Here I have collected Drude plasma energy, longitudinal speed of sound and Poisson's ratio for 12 crystals that contain zirconium. All values were calculated with r2SCAN, using the unnamed plane-wave code.

| crystal | structure | Drude plasma energy (eV) | longitudinal speed of sound (km/s) | Poisson's ratio |
|---|---|---|---|---|
| ZrHf2C2N | P3m1 | 5.4 | 6.9 | 0.1914 |
| Zr2HfN3 | P-3m1 | 8.2 | 7.2 | 0.2487 |
| ZrNbN | P3m1 | 3.1 | 6.9 | 0.2830 |
| ZrHf2CN2 | P-3m1 | 7.4 | 6.7 | 0.2175 |
| ZrRu | CsCl type | 4.8 | 5.8 | 0.3009 |
| ZrVWC2 | R3m | 4.2 | 6.7 | 0.2509 |
| ZrMoSi2 | R-3m | 3.7 | 6.1 | 0.3364 |
| ZrN | rock salt | 8.9 | 8.1 | 0.2480 |
| ZrTaC2 | R-3m | 6.2 | 7.4 | 0.2046 |
| ZrCo2Si2 | I4/mmm | 4.4 | 7.4 | 0.2395 |
| ZrHfN2 | P-6m2 | 4.9 | 6.8 | 0.2522 |
| Zr2Mo2CN | I-4m2 | 3.0 | 6.0 | 0.3179 |

ZrN has the highest Drude plasma energy here, at 8.9 eV, and Zr2Mo2CN the lowest, at 3.0 eV. In most pairs of crystals, the one with the higher Drude plasma energy has the lower Poisson's ratio. For ZrN and ZrHf2C2N the order is different: ZrN has the higher Drude plasma energy (8.9 eV versus 5.4 eV), while its Poisson's ratio (0.2480) is higher than that of ZrHf2C2N (0.1914). For the 4 entries that contain hafnium, the mean Drude plasma energy is 6.5 eV. The remaining entries give 4.8 eV.